A table of elastic constant C13, elastic constant C11 and elastic constant C33 for crystals of space group R3m

Each row of the table is one of 12 crystals of space group R3m, and the columns give the elastic constant C13, elastic constant C11 and elastic constant C33. These numbers were not measured but calculated, with PBE in VASP.

```
crystal,C13 (GPa),C11 (GPa),C33 (GPa)
Be3HgTe2S2,33.6,99.0,133.03
MgCd4Se5,30.4,70.0,74.43
Cd2TeS,28.5,64.8,72.25
GaAlSb2,22.8,90.3,95.86
MgCdSe2,30.0,70.8,73.95
ZnBe3Te2S2,31.1,124.5,140.38
Si3Ge,33.8,168.8,177.05
ZnAlInS4,50.4,109.5,126.10
MgZnSeS,33.8,94.2,97.66
LiGaS2,18.7,87.5,111.22
AgSbS2,46.0,74.3,124.33
Zn4CdSeS4,37.2,97.6,123.17
```

The elastic constant C33 spans a range from 72.25 GPa for Cd2TeS up to 177.05 GPa for Si3Ge. These are the lowest and highest values in the table. The elastic constant C33 and the elastic constant C11 tend to go together here. In most cases, a crystal whose elastic constant C33 is higher also has an elastic constant C11 that is higher, although there can be exceptions. One exception is given by AgSbS2 and MgZnSeS, with values of elastic constant C33 of 124.33 GPa and 97.66 GPa and values of elastic constant C11 of 74.3 GPa and 94.2 GPa. Here the crystal with the higher elastic constant C33, AgSbS2, has the lower elastic constant C11. On average, the elastic constant C33 is 82.01 GPa for the 3 crystals that contain magnesium and 122.60 GPa for all the others.